Crystals that contain oxygen, calculated elastic constant C33 and shear modulus

For 9 crystals that contain oxygen, the elastic constant C33 and shear modulus given below were calculated with PET-MAD-S 1.6, using UPET 0.3.1.

| crystal | structure | C33 (GPa) | shear modulus (GPa) |
|---|---|---|---|
| CuO | wurtzite | 259 | 13.77 |
| MoO3 | P6/mmm | 490 | 105.65 |
| NbInSi2O8 | I-4m2 | 474 | 97.44 |
| MoTeO6 | P4mm | 374 | 112.88 |
| CsLiTeO4 | I-4 | 39 | 11.80 |
| CsRe2BiO8 | P-3m1 | 19 | 5.72 |
| CaTiMoO6 | P312 | 109 | 49.94 |
| Ba2ZrSnO6 | P4/mmm | 311 | 101.28 |
| Ba2HfO4 | I4/mmm | 198 | 65.04 |

The elastic constant C33 ranges from 19 GPa for CsRe2BiO8 to 490 GPa for MoO3. A higher elastic constant C33 tends to accompany a higher shear modulus, though not in every case. Contrary to this tendency, the shear modulus of CuO (13.77 GPa) is lower than that of CaTiMoO6 (49.94 GPa), even though the elastic constant C33 of CuO (259 GPa) is higher than that of CaTiMoO6 (109 GPa).